The table below lists the mean nearest-neighbour distance, Debye temperature and shear modulus of 13 crystals that contain mercury, all of which were calculated with PET-MAD-S 1.6 in UPET.

```
crystal      structure  mean nearest-neighbour distance (Å)  elastic Debye temperature (K)  shear modulus (GPa)
Cu2HgSiSe3S         Cm                               2.3030                            247                25.53
Be5HgTe6            Cm                               2.4758                            266                31.21
HgPbBi2           P3m1                               2.9401                             87                 6.63
Sr3CaHg2Sn2      P-4m2                               3.4121                            232                30.96
Mg4HgTe5           R3m                               2.8007                            164                11.56
Be3CdHgSe5        Imm2                               2.3447                            284                32.20
Zn2CdHgS4           Cm                               2.3861                            235                20.75
Li2HgPbTe4       I-42m                               2.7596                            126                 8.43
CdHg4Te4Se          P1                               2.7643                            133                12.18
CdHg4Te4S           Cm                               2.7328                            138                12.67
BeHgSn2As4         I-4                               2.4199                            256                31.53
HgSe          wurtzite                               2.6824                            144                13.81
LaHg         CsCl type                               3.3776                            134                14.57
```

The shear modulus ranges from 6.63 GPa for HgPbBi2, which has the lowest shear modulus, up to 32.20 GPa for Be3CdHgSe5, which has the highest shear modulus. In most cases, the crystals with a higher shear modulus are also the ones whose Debye temperature is higher, so the two properties tend to rise together. One exception can be seen when comparing LaHg with Mg4HgTe5. Although LaHg has the higher shear modulus (14.57 GPa against 11.56 GPa), its Debye temperature of 134 K is lower than that of Mg4HgTe5, which is 164 K.